## Calculated substitution energy and change in volume per atom of point defects in crystals that contain carbon

For each of 10 point defects in crystals that contain carbon, the table gives the substitution energy and change in volume per atom as calculated with SevenNet-0 in SevenNet 0.13.0.

```
crystal     crystal structure                                                               defect  substitution energy (eV)  change in volume (%)
TaNbC                    P2/m                                           Sn-doped, cell of 24 atoms                     2.832                 1.542
SiSnC2                   P3m1                                           Pb-doped, cell of 36 atoms                     2.027                 0.522
Zr2CN                    R-3m                                           Cl-doped, cell of 28 atoms                     2.007                 2.764
ZnHgC2O6                  R-3                                           Ag-doped, cell of 40 atoms                     0.536                -0.265
Hf2Ti2C3N                R-3m                                           Nb-doped, cell of 32 atoms                     0.379                 0.551
HfTa2Nb2C5                R3m                                            B-doped, cell of 30 atoms                    -0.154                 0.667
Cr23C6                  Fm-3m                                            B-doped, cell of 29 atoms                    -0.231                 0.778
Zr2Ti2CN3                R-3m                                            F-doped, cell of 32 atoms                    -0.416                 1.277
Zr2Ta5C7                 R-3m                                            F-doped, cell of 42 atoms                    -1.515                 1.046
Al4C3                    R-3m  N-doped, +1.5% biaxial strain in the (0001) plane, cell of 28 atoms                    -3.158                -0.769
```

Of the crystals listed, Sn-doped TaNbC has the highest substitution energy (2.832 eV) and N-doped Al4C3 the lowest (-3.158 eV). The change in volume per atom does not follow the substitution energy in any consistent way here.